Fermi velocity, density of states near the Fermi level, shear modulus and formation energy calculated for crystals that contain niobium

The following table summarizes the Fermi velocity, density of states near the Fermi level, shear modulus and formation energy of 9 crystals that contain niobium, as calculated with CP2K 2026.2 at the PBEsol level.

| crystal | structure | mean Fermi velocity (×10⁵ m/s) | DOS within 0.2 eV of the Fermi level (states/eV per atom) | shear modulus (GPa) | formation energy (eV/atom) |
|---|---|---|---|---|---|
| TaNbN2 | P-6m2 | 4.69 | 0.2 | 217 | -1.3889 |
| NbGe2 | I4/mmm | 6.84 | 0.3 | 117 | -0.3540 |
| TaNbC2 | P4/mmm | 8.87 | 0.3 | 248 | -0.6906 |
| NbCd3 | Cu3Au type | 4.85 | 0.4 | 53 | 0.1200 |
| TaNbPC | P-6m2 | 4.97 | 0.5 | 49 | -0.1200 |
| TaNbRu2 | P4/mmm | 4.20 | 0.8 | 92 | -0.2742 |
| NbCoIrRu | Pmmm | 4.03 | 0.9 | 160 | -0.2891 |
| NbCo2Ru | P4/mmm | 3.36 | 1.0 | 140 | -0.1509 |
| NbPt3 | Cu3Au type | 2.56 | 1.3 | 97 | -0.5598 |

The highest shear modulus in the table is found for TaNbC2 (248 GPa), and the lowest for TaNbPC (49 GPa). A tendency for the shear modulus to be lower in crystals whose formation energy is higher can be seen in the table. An exception is found for NbCoIrRu and NbPt3. The formation energy of NbCoIrRu is higher (-0.2891 eV/atom against -0.5598 eV/atom), yet its shear modulus is higher (160 GPa against 97 GPa).